Worked example with films with (111) faces and their surface energy and mean nearest-neighbour distance

Each row of the table below is one of 11 films with (111) faces. The columns give the surface energy and mean nearest-neighbour distance, which we calculated with PBEsol in GPAW.

| crystal | crystal structure | film | surface energy (J/m²) | mean nearest-neighbour distance (Å) |
|---|---|---|---|---|
| Mo(111) | bcc | 4.5 Å | 3.3 | 2.45 |
| Al2Pt(111) | antifluorite | 6.8 Å | 1.3 | 2.50 |
| Ru(111) | fcc | 8.7 Å | 2.9 | 2.58 |
| Ta(111) | bcc | 5.7 Å | 3.0 | 2.67 |
| TiZn3(111) | Cu3Au type | 11.1 Å | 1.6 | 2.68 |
| LiAl3(111) | Cu3Au type | 9.3 Å | 0.9 | 2.81 |
| Rb2SnBr6(111) | Fm-3m | 12.3 Å | 0.1 | 2.84 |
| Al(111) | fcc | 20.9 Å | 0.9 | 2.84 |
| SrCl2(111) | fluorite | 16.0 Å | 0.2 | 2.99 |
| Sc3Al(111) | Cu3Au type | 10.1 Å | 1.4 | 3.01 |
| Sn(111) | fcc | 16.4 Å | 0.4 | 3.27 |

When we sorted the crystals by mean nearest-neighbour distance, the surface energy mostly went the other way: where the mean nearest-neighbour distance was larger, the surface energy was usually lower. The trend did not hold for every pair. Sc3Al(111) had the larger mean nearest-neighbour distance (3.01 Å against 2.81 Å), yet its surface energy (1.4 J/m²) was higher than that of LiAl3(111) (0.9 J/m²).